Distance to the site's neighbours, density of states near the Fermi level and change in volume per atom of point defects in crystals that contain chromium

VASP was used with PBE to calculate distance to the site's neighbours, density of states near the Fermi level and change in volume per atom. The calculations cover 16 point defects in crystals that contain chromium. The table below gives the results.

```
crystal    crystal structure                      defect  mean distance to neighbours (Å)  DOS within 0.4 eV of the Fermi level (states/eV per atom)  change in volume (%)
CrWB8                   C2/m                     6.25% C                             1.75                                                      0.146                 −0.74
Cr2CuSe4              spinel  In-doped, cell of 28 atoms                             2.59                                                      0.259                  4.12
CrAl10W                 P312  Ge-doped, cell of 36 atoms                             2.81                                                      0.262                  0.25
Cr2Se3                   R-3                      25% Sn                             2.79                                                      0.290                 10.37
TiCrO4                  Cmmm   V-doped, cell of 24 atoms                             1.91                                                      0.322                 −1.00
CrMoB4                  R-3m                     4.17% P                             1.86                                                      0.376                  2.73
NbCrN                 P4/nmm  Mo-doped, cell of 24 atoms                             2.13                                                      0.395                  1.49
TiCrN2                P4/mmm                    12.5% Fe                             2.15                                                      0.397                  0.11
Cr5Te8                 P-3m1                       20% V                             2.81                                                      0.423                 −0.95
CrH2                fluorite  Hf-doped, cell of 24 atoms                             1.99                                                      0.547                  6.48
BaCr2As2              I4/mmm  Sr-doped, cell of 25 atoms                             3.36                                                      0.648                 −1.18
Cr3Si                  Pm-3n                      25% Ga                             2.56                                                      0.710                  1.31
CrFeN2                  P3m1                     5.56% S                             2.29                                                      0.712                  1.65
Cr                       bcc                    12.5% Ti                             2.49                                                      0.714                  4.45
CrNiTe2                P-3m1                    16.7% Sb                             2.71                                                      0.727                 −0.94
Cr4AlGaC2              P-6m2                       25% P                             2.34                                                      0.856                  4.65
```

The largest change in volume per atom in the table is that of Cr2Se3 with 25% Sn, 10.37 %. The smallest is that of Sr-doped BaCr2As2, −1.18 %. Knowing the distance to the site's neighbours of a crystal in this table says little about its change in volume per atom. Compare Cr2Se3 with 25% Sn with Cr5Te8 with 20% V. Their distance to the site's neighbours values, 2.79 Å and 2.81 Å, are nearly the same. Their change in volume per atom values, 10.37 % and −0.95 %, are clearly different.